Below are the substitution energy and distance to the site's neighbours of 9 point defects in crystals that contain aluminium. All values were calculated at the MACE-MPA-0 level with MACE.

```
crystal     crystal structure                      defect  substitution energy (eV)  mean distance to neighbours (Å)
MgAl2O4                  Cmcm   P-doped, cell of 70 atoms                       9.7                            2.228
ZnAlNO                 Pmc2_1  Cl-doped, cell of 32 atoms                       3.7                            2.305
AlBN2                    P3m1  Ge-doped, cell of 36 atoms                       3.4                            1.838
AlN                  wurtzite  Zn-doped, cell of 48 atoms                       3.1                            2.036
Al4RhIr                I4/mmm  Li-doped, cell of 24 atoms                       2.4                            2.617
Al6CoCu2Ag               P3m1  Mg-doped, cell of 30 atoms                       1.8                            2.762
AlRh                CsCl type  Zn-doped, cell of 32 atoms                       1.0                            2.627
AlAs                NiAs type  Sn-doped, cell of 36 atoms                       0.9                            2.773
AlCuRu           half-Heusler  Ga-doped, cell of 24 atoms                       0.3                            2.453
```

The substitution energy and the distance to the site's neighbours broadly move in opposite directions. Crystals with a higher substitution energy mostly have a smaller distance to the site's neighbours. Compare Mg-doped Al6CoCu2Ag with Ga-doped AlCuRu. The substitution energy is 1.8 eV for Mg-doped Al6CoCu2Ag and 0.3 eV for Ga-doped AlCuRu, so it is higher for Mg-doped Al6CoCu2Ag, yet the distance to the site's neighbours of Mg-doped Al6CoCu2Ag, 2.762 Å, is larger than the 2.453 Å of Ga-doped AlCuRu. P-doped MgAl2O4 and Ge-doped AlBN2 do not follow the tendency either. For P-doped MgAl2O4 the substitution energy is higher (9.7 eV, as opposed to 3.4 eV for Ge-doped AlBN2), whereas its distance to the site's neighbours is larger, 2.228 Å compared with 1.838 Å. Only neutral defects are considered here, and the energies assume exchange of atoms with the pure elements.